Films with (10-10) faces that contain oxygen and their calculated density of states near the Fermi level, mean nearest-neighbour distance and surface energy

We consider 7 films with (10-10) faces that contain oxygen. Their density of states near the Fermi level, mean nearest-neighbour distance and surface energy were calculated at the PBEsol level with VASP 6.6.1 and are listed in the table.

```
crystal         crystal structure   film  DOS within 0.2 eV of the Fermi level (states/eV per atom)  mean nearest-neighbour distance (Å)  surface energy (J/m²)
CoNi2O3(10-10)              P-3m1  5.0 Å                                                       1.05                                1.817                   0.04
CuO(10-10)               wurtzite  5.3 Å                                                       0.71                                1.818                   0.47
MgPdO2(10-10)                R-3m  5.3 Å                                                       0.88                                1.947                   0.74
Mn2NiO3(10-10)              P-3m1  5.3 Å                                                       0.53                                1.932                   0.90
InAuO2(10-10)                R-3m  5.7 Å                                                       0.67                                2.014                   1.28
Sc2CO(10-10)                 R-3m  4.6 Å                                                       0.46                                2.071                   2.74
Ti2CO(10-10)                 R-3m  4.3 Å                                                       0.71                                1.979                   3.16
```

Crystals with a higher density of states near the Fermi level tend to have a smaller mean nearest-neighbour distance, although the trend is not strict. Ti2CO(10-10) runs against this trend. Its density of states near the Fermi level is higher than that of Mn2NiO3(10-10) (0.71 states/eV per atom against 0.53 states/eV per atom), yet its mean nearest-neighbour distance is larger (1.979 Å against 1.932 Å). Of all entries, CoNi2O3(10-10) shows the highest density of states near the Fermi level and Sc2CO(10-10) the lowest, at 1.05 states/eV per atom and 0.46 states/eV per atom respectively.